Crystals with the cubic perovskite structure: density and lattice parameter a

Below are the density and lattice parameter a of 8 crystals with the cubic perovskite structure, as calculated using PBE in VASP.

| crystal | density (g/cm³) | a (Å) |
|---|---|---|
| LiGeBr3 | 3.163 | 5.5135 |
| LaRhS3 | 3.424 | 5.4726 |
| YNbSe3 | 4.562 | 5.3414 |
| TiSiTe3 | 5.070 | 5.3162 |
| TiInSe3 | 5.210 | 5.0314 |
| RuMoGe3 | 6.709 | 4.6829 |
| PtPbS3 | 7.566 | 4.7826 |
| CaNdAu3 | 9.002 | 5.2293 |

For lattice parameter a, the extremes are LiGeBr3 at 5.5135 Å and RuMoGe3 at 4.6829 Å, the former being the largest and the latter the smallest in the table. On the whole, crystals with a higher density have a smaller lattice parameter a. Compare CaNdAu3 with RuMoGe3: density 9.002 g/cm³ against 6.709 g/cm³, lattice parameter a 5.2293 Å against 4.6829 Å. Here the higher density comes with a larger lattice parameter a, contrary to the tendency.